### Calculated ionisation energy, electron affinity, minimum direct gap and energy above the bulk for sheets that contain tungsten

The table below lists the ionisation energy, electron affinity, minimum direct gap and energy above the bulk of 9 sheets that contain tungsten. All values were calculated with r2SCAN+D3(BJ) in GPAW.

\begin{tabular}{lrrrrr}
\hline
crystal & form & ionisation energy (eV) & electron affinity (eV) & minimum direct gap (eV) & energy above the bulk (J/m²) \\
\hline
WS3 & 3 layers & 5.98 & 4.8 & 1.20 & 0.371 \\
WMoTe4 & single layer & 4.95 & 3.8 & 1.16 & 0.424 \\
WMo2Se6 & single layer & 5.48 & 3.9 & 1.58 & 0.440 \\
WMoSe4 & single layer & 5.44 & 3.9 & 1.59 & 0.441 \\
W2MoSe2S4 & single layer & 5.78 & 4.0 & 1.79 & 0.444 \\
WMoS4 & single layer & 6.04 & 4.2 & 1.85 & 0.445 \\
W3MoS8 & single layer & 5.99 & 4.1 & 1.89 & 0.446 \\
WSe2 & single layer & 5.32 & 3.6 & 1.70 & 0.455 \\
W2SeS3 & 2 layers & 5.07 & 3.7 & 1.83 & 0.467 \\
\hline
\end{tabular}

- The largest minimum direct gap is found for W3MoS8 and the smallest for WMoTe4, with values of 1.89 eV and 1.16 eV.
- Crystals with a larger minimum direct gap mostly have a higher energy above the bulk as well, although this is a tendency and not a strict rule.
- An exception is WMoS4: its minimum direct gap is larger than that of WSe2 (1.85 eV against 1.70 eV), yet its energy above the bulk is lower (0.445 J/m² against 0.455 J/m²).